### Maximum shift of a host atom and outward shift of the neighbours calculated for tellurium vacancies in crystals that contain tellurium

We calculated the maximum shift of a host atom and outward shift of the neighbours of 17 tellurium vacancies in crystals that contain tellurium with MACE-MPA-0+D3(BJ) in MACE. The table gives the values.

| crystal | crystal structure | defect | max. shift of a host atom (Å) | mean outward shift of neighbours (Å) |
|---|---|---|---|---|
| MgCdTe2 | P3m1 | Te vacancy (next to 3 Cd and 1 Mg), cell of 35 atoms | 1.400 | −0.228 |
| Mo2TeSe2S | P2_1/m | Te vacancy, cell of 23 atoms | 0.114 | 0.005 |
| WMoTeS3 | P3m1 | Te vacancy (site 2 of 2), cell of 35 atoms | 0.056 | 0.007 |
| Bi3SbTe4S2 | R3m | Te vacancy (next to 6 Bi), cell of 29 atoms | 0.261 | −0.099 |
| Zn3HgTe2Se2 | Pmm2 | Te vacancy (next to 2 Hg and 2 Zn), cell of 31 atoms | 1.014 | −0.340 |
| Bi3SbTe6 | R3m | Te vacancy (site 4 of 6), cell of 29 atoms | 0.184 | −0.178 |
| Ce2TeS2 | P-3m1 | Te vacancy, cell of 29 atoms | 0.317 | 0.262 |
| Sb2Te3 | Pnma | Te vacancy (site 3 of 3), cell of 39 atoms | 0.240 | 0.010 |
| CdTe | zinc blende | Te vacancy, cell of 31 atoms | 0.753 | −0.753 |
| W2TeSe2S | P3m1 | Te vacancy, cell of 23 atoms | 0.201 | −0.160 |
| Zn2HgTe2Se | P3m1 | Te vacancy (next to 3 Hg and 1 Zn), cell of 23 atoms | 0.800 | −0.457 |
| Cd5Te2SeS2 | R3m | Te vacancy (site 1 of 2), cell of 29 atoms | 0.729 | −0.465 |
| InBi4SbTe9 | P1 | Te vacancy (site 4 of 9), cell of 29 atoms | 0.218 | −0.013 |
| Sb2Te2Se | P1 | Te vacancy (site 2 of 4), cell of 29 atoms | 0.369 | −0.177 |
| Mg2ZnTe2S | P3m1 | Te vacancy (next to 4 Mg), cell of 23 atoms | 0.704 | −0.439 |
| HgCdTe2 | Cm | Te vacancy (site 5 of 6), cell of 35 atoms | 2.409 | −0.349 |
| Zn6Te2Se3S | P3m1 | Te vacancy (site 2 of 2), cell of 35 atoms | 0.794 | −0.221 |

A larger maximum shift of a host atom tended to go with a smaller outward shift of the neighbours in this set. Comparing the Te vacancy in MgCdTe2 with the Te vacancy in Cd5Te2SeS2 went against the tendency: the maximum shift of a host atom of the Te vacancy in MgCdTe2 was larger (1.400 Å against 0.729 Å), yet its outward shift of the neighbours was larger (−0.228 Å against −0.465 Å). Another exception was found for the Te vacancy in Ce2TeS2 and the Te vacancy in Bi3SbTe6. Although the maximum shift of a host atom of the Te vacancy in Ce2TeS2 was larger (0.317 Å, compared with 0.184 Å for the Te vacancy in Bi3SbTe6), its outward shift of the neighbours of 0.262 Å was larger than the −0.178 Å of the Te vacancy in Bi3SbTe6. The Te vacancy in Ce2TeS2 gave the largest outward shift of the neighbours of all the crystals listed (0.262 Å), and the Te vacancy in CdTe gave the smallest outward shift of the neighbours (−0.753 Å). The 4 crystals that contain cadmium had a mean outward shift of the neighbours of −0.449 Å, against −0.138 Å for the remaining crystals.